Using VASP at the PBE0 level, I obtained the minimum direct gaps for 13 crystals that contain zinc, as tabulated below. Before these calculations, I relaxed the crystal structures with a different method, LDA. The mean atomic mass in the table is not a result of the calculations but follows directly from each formula.

\begin{tabular}{lrrr}
\hline
crystal & structure & mean atomic mass (u) & minimum direct gap (eV) \\
\hline
HgZnTe2 & R3m & 130.3 & 1.54 \\
ZnCdTe2 & P-4m2 & 108.2 & 2.62 \\
ZnCdTe2 & R3m & 108.2 & 2.41 \\
ZnTe & zinc blende & 96.5 & 3.09 \\
MgZnTe2 & R3m & 86.2 & 3.05 \\
Na2Zn3Te4 & P-43m & 83.6 & 2.74 \\
ZnHgS2 & P3m1 & 82.5 & 1.54 \\
ZnCdSeS & P3m1 & 72.2 & 2.51 \\
Zn3TeS2 & P3m1 & 64.6 & 2.06 \\
Zn2SeS & P3m1 & 60.4 & 3.53 \\
MgZn2S3 & P3m1 & 41.9 & 4.45 \\
Mg3Zn5O8 & Pm & 33.0 & 4.07 \\
Mg3ZnO4 & R-3m & 25.3 & 6.21 \\
\hline
\end{tabular}

I observe a tendency for the minimum direct gap to decrease as the mean atomic mass increases, with some exceptions. An exception is found for ZnTe and Zn3TeS2: the mean atomic mass of ZnTe is higher (96.5 u against 64.6 u), yet its minimum direct gap is larger (3.09 eV against 2.06 eV). I find a mean minimum direct gap of 4.45 eV for the 4 crystals that contain magnesium, and of 2.45 eV for all others.